The table below lists the effective electron mass and band gap of 10 single layers. I calculated all values with GLLB-SC in GPAW. The crystal structures used here had already been relaxed with rev-vdW-DF2.

| crystal | electron mass (mₑ) | band gap (eV) |
|---|---|---|
| Mo2SeS3 | 0.499 | 2.29 |
| GeSnBi4Te8 | 0.121 | 1.25 |
| BAs | 0.191 | 1.39 |
| In2BrCl | 0.355 | 4.05 |
| ZnSnS2 | 0.613 | 2.97 |
| MoO3 | 0.667 | 3.24 |
| MgSnO2 | 0.688 | 3.62 |
| GeSiO3 | 1.293 | 7.18 |
| MoS2 | 0.450 | 2.37 |
| Sn2BiSb3Te8 | 0.119 | 1.14 |

The largest effective electron mass in the table belongs to GeSiO3, at 1.293 mₑ, and the smallest to Sn2BiSb3Te8, at 0.119 mₑ. On the whole, the effective electron mass is larger where the band gap is larger, though not in every case. Compare In2BrCl with ZnSnS2. Although In2BrCl has the larger band gap, 4.05 eV against 2.97 eV, its effective electron mass of 0.355 mₑ is smaller than that of ZnSnS2, 0.613 mₑ.